# Results for films with (110) faces: surface energy and mean nearest-neighbour distance

For 14 films with (110) faces, the surface energy and mean nearest-neighbour distance were calculated with PET-OMAD-S+D3(BJ) using UPET 0.3.1 and are given below.

\begin{tabular}{lrrrr}
\hline
crystal & crystal structure & film & surface energy (J/m²) & mean nearest-neighbour distance (Å) \\
\hline
CuCl(110) & zinc blende & 9.4 Å & 0.254 & 2.2322 \\
ZnCN2(110) & I-42d & 12.4 Å & 0.500 & 1.3983 \\
MgCdTe2(110) & I-42d & 6.9 Å & 0.523 & 2.7328 \\
ZnBeTe2(110) & I-42d & 4.1 Å & 0.601 & 2.4070 \\
NaAgO(110) & I4/mmm & 19.9 Å & 0.636 & 2.1164 \\
ZnSnAs2(110) & I-42d & 4.1 Å & 0.793 & 2.4671 \\
GaAs(110) & zinc blende & 12.1 Å & 0.940 & 2.4209 \\
TiO2(110) & rutile & 13.1 Å & 0.962 & 1.8569 \\
AlP(110) & zinc blende & 9.7 Å & 1.310 & 2.3286 \\
NbAs2(110) & C2/m & 9.3 Å & 2.079 & 2.5699 \\
GaN(110) & zinc blende & 7.9 Å & 2.310 & 1.8964 \\
HfC(110) & zinc blende & 5.4 Å & 2.425 & 2.1090 \\
NbAs(110) & I4\_1md & 7.3 Å & 2.855 & 2.5265 \\
NbP(110) & I4\_1md & 5.9 Å & 3.245 & 2.4473 \\
\hline
\end{tabular}

At the extremes of mean nearest-neighbour distance lie MgCdTe2(110), with 2.7328 Å, and ZnCN2(110), with 1.3983 Å. Across these crystals, the surface energy does not follow the mean nearest-neighbour distance in any evident way.